This table lists outward shift of the neighbours, maximum shift of a host atom and defect formation energy for 6 point defects in crystals that contain rhenium, all calculated with PBE in GPAW.

```
crystal	crystal structure	defect	mean outward shift of neighbours (Å)	max. shift of a host atom (Å)	defect formation energy (eV)
TiTaRe2	Heusler	Ti vacancy, cell of 31 atoms	0.00	0.029	5.635
NbReSi4	C2/m	Re-on-Nb antisite, cell of 36 atoms	0.00	0.031	0.936
NbReWS6	–	S vacancy (next to 2 Nb and 1 W), sheet, cell of 26 atoms	-0.02	0.081	2.745
ReMo	R-3m	Re-on-Mo antisite, cell of 32 atoms	-0.02	0.023	-0.792
ReTeS	F-43m	Re-on-S antisite, cell of 24 atoms	-0.07	0.127	5.207
Li2ReCl6	–	Re-on-Li antisite, sheet, cell of 36 atoms	-0.13	0.214	5.716
```

Crystals with a larger maximum shift of a host atom mostly have a smaller outward shift of the neighbours. It doesn't hold for the Re-on-Nb antisite in NbReSi4 compared with the Re-on-Mo antisite in ReMo. Its maximum shift of a host atom is larger (0.031 Å against 0.023 Å), yet its outward shift of the neighbours, at 0.00 Å, is larger than that of the Re-on-Mo antisite in ReMo, at -0.02 Å.

A note on the defects: they are neutral, and the energies assume atoms are exchanged with the pure elements.